Here we collect maximum shift of a host atom and gap between filled and empty levels of 8 selenium vacancies, each value calculated with PBE using VASP 6.6.1.

```
crystal     crystal structure                                                                               defect  max. shift of a host atom (Å)  gap between filled and empty levels (eV)
Zn5Se4S                   R3m                                           Se vacancy (site 1 of 4), cell of 29 atoms                          0.723                                       1.3
TiSe2                       –                                                  Se vacancy, sheet, cell of 35 atoms                          0.400                                       0.0
Sb2Te2Se                   Pm                                           Se vacancy (3-fold site), cell of 29 atoms                          0.324                                       0.2
LiPSe2                     Cc  Se vacancy (2-fold site), +2.4% biaxial strain in the (100) plane, cell of 31 atoms                          1.377                                       1.0
Zn5CdSe2S4               P3m1                                          Se vacancy (next to 4 Zn), cell of 35 atoms                          0.690                                       1.2
SnSe2                   Fd-3m                                                         Se vacancy, cell of 23 atoms                          0.400                                       0.0
Zn3Se2S                  P3m1                                           Se vacancy (site 2 of 2), cell of 23 atoms                          1.037                                       1.3
ZnCdTeSe                 P3m1                                                         Se vacancy, cell of 35 atoms                          0.692                                       1.0
```

We see a general tendency for a larger gap between filled and empty levels to go with a larger maximum shift of a host atom. The Se vacancy in Zn5Se4S and the Se vacancy in LiPSe2 do not fit the tendency. With the larger gap between filled and empty levels (1.3 eV against 1.0 eV), the Se vacancy in Zn5Se4S still has the smaller maximum shift of a host atom (0.723 Å against 1.377 Å).